With rev-vdW-DF2 in Quantum ESPRESSO 7.5, we calculate the densities of states near the Fermi level of 8 crystals that contain hafnium and list them below. All structures here are relaxed beforehand with PBE. We obtain the mean atomic mass from the formula alone, not from the calculations.

| crystal | mean atomic mass (u) | DOS within 0.2 eV of the Fermi level (states/eV per atom) |
|---|---|---|
| Hf3CN2 (Immm) | 95.9 | 0.26 |
| Hf3NbN4 (Pm-3m) | 85.6 | 0.40 |
| HfTaWC3 (I4mm) | 96.6 | 0.35 |
| ZrHf2Ti2N5 (Cm) | 61.4 | 0.40 |
| Hf2NbMoC4 (R3m) | 74.2 | 0.33 |
| HfTaSiC (R3m) | 99.9 | 0.61 |
| HfTi2V2N5 (R3m) | 44.6 | 0.59 |
| Hf2CN (P4/mmm) | 95.7 | 0.22 |

Of all entries, HfTaSiC shows the highest density of states near the Fermi level (0.61 states/eV per atom), while Hf2CN shows the lowest density of states near the Fermi level (0.22 states/eV per atom). Here the mean atomic mass gives no clear guide to the density of states near the Fermi level.